Below are the formation energy, density and volume per atom of 11 crystals that contain sulfur, all calculated with revPBE in SIESTA.

```
crystal          formation energy (eV/atom)  density (g/cm³)  volume per atom (Å³)
KAlTeS (Pmm2)                         -0.93              2.8                 33.64
PtS2 (Pnnm)                           -0.10              7.7                 18.57
Zr2SN2 (Immm)                         -1.71              4.6                 17.49
Pb2SeS (P3m1)                         -0.59              7.2                 30.38
CdZnS2 (P3m1)                         -0.66              4.2                 24.15
Ga4TeSe2S (Cm)                        -0.46              4.6                 26.80
SrCoSO (Pmmm)                         -1.18              4.3                 18.86
CdBiS2Br (C2/m)                       -0.60              5.7                 27.34
ZnS (P3m1)                            -0.73              3.8                 21.21
Sn2SeS (Pmm2)                         -0.43              5.1                 28.23
Pb3TeSeS (Imm2)                       -0.55              7.5                 31.90
```

Of all the crystals here, PtS2 has the highest density (7.7 g/cm³) and KAlTeS the lowest (2.8 g/cm³). On the whole, the density rises with the formation energy in this table. ZnS and Zr2SN2 go the other way. The formation energy is -0.73 eV/atom for ZnS and -1.71 eV/atom for Zr2SN2, so higher for ZnS, but the density of ZnS is lower, 3.8 g/cm³ against 4.6 g/cm³. Likewise, Ga4TeSe2S has a higher formation energy than CdBiS2Br, -0.46 eV/atom against -0.60 eV/atom, but a lower density, 4.6 g/cm³ against 5.7 g/cm³.

Keep in mind that some of these crystals exist only on paper, and the calculations say nothing about whether each one can be made.